**A table of crystals of four elements with their volume per atom, density and formation energy**

For 11 crystals of four elements, the table gives the volume per atom, density and formation energy. These are calculated values, obtained with PBE in VASP. The mean atomic mass is not a result of the calculations. It follows directly from the formula of each crystal.

\begin{tabular}{lrrrr}
\hline
crystal & volume per atom (Å³) & density (g/cm³) & formation energy (eV/atom) & mean atomic mass (u) \\
\hline
AlBSbAs (Pm) & 21.28 & 4.6 & 0.17 & 58.62 \\
Cu2GeSbP (P4mm) & 19.89 & 5.9 & 0.13 & 70.49 \\
GaIn5AsN5 (Cm) & 17.15 & 6.4 & 0.09 & 65.73 \\
YAl2BSb4 (P3m1) & 29.61 & 4.5 & 0.08 & 80.09 \\
SnBi2SeS2 (Immm) & 26.46 & 7.1 & -0.20 & 113.29 \\
K2OsH5Br (I4mm) & 18.34 & 3.6 & -0.21 & 39.26 \\
NbV2WSi8 (Pmmm) & 13.55 & 6.2 & -0.41 & 50.28 \\
SrCoTeO2 (P4/mmm) & 18.13 & 5.6 & -0.65 & 61.23 \\
Y4Ga3BN8 (Pm) & 14.88 & 4.8 & -0.79 & 42.98 \\
ZrHf3Ti2N6 (Pm) & 11.13 & 10.0 & -1.73 & 67.21 \\
ScTa2GaO8 (Imm2) & 11.72 & 7.1 & -2.78 & 50.38 \\
\hline
\end{tabular}

Of all the crystals in the table, YAl2BSb4 has the largest volume per atom, 29.61 Å³, and ZrHf3Ti2N6 the smallest, 11.13 Å³. As a rule of thumb, a higher formation energy goes with a larger volume per atom in this table, with some exceptions. One exception: AlBSbAs has a higher formation energy than YAl2BSb4 (0.17 eV/atom against 0.08 eV/atom), while its volume per atom is smaller (21.28 Å³ against 29.61 Å³).